Calculations with PBE+D3(BJ) in VASP 6.6.1 yield the volume per atom and minimum direct gap for 13 crystals of two elements. These values make up the table. Unlike the other columns, the mean atomic mass requires no calculation beyond the formula.

| crystal | structure | mean atomic mass (u) | volume per atom (Å³) | minimum direct gap (eV) |
|---|---|---|---|---|
| CaO | rock salt | 28 | 13.68 | 4.0 |
| MgI2 | P6_3mc | 93 | 33.55 | 3.8 |
| CdCl2 | P6_3mc | 61 | 24.95 | 3.5 |
| GeO2 | P3_221 | 35 | 13.88 | 3.1 |
| BiI3 | R-3 | 147 | 42.17 | 2.4 |
| CuCl | P4_2/ncm | 49 | 21.02 | 2.2 |
| Sb2O3 | Pccn | 58 | 16.29 | 1.9 |
| WO2 | P6_3/mmc | 72 | 11.61 | 1.5 |
| WS3 | P-42_1m | 70 | 30.05 | 1.1 |
| HgI2 | P4_2/nmc | 151 | 40.19 | 1.1 |
| In2Se3 | Pnma | 93 | 29.64 | 0.8 |
| SnC | zinc blende | 65 | 16.21 | 0.7 |
| Sb2O5 | Cmcm | 46 | 14.00 | 0.5 |

The mean atomic mass and the volume per atom mostly rise together in this table. One exception is WO2. Its mean atomic mass of 72 u exceeds the 49 u of CuCl, but its volume per atom (11.61 Å³) is smaller than that of CuCl (21.02 Å³).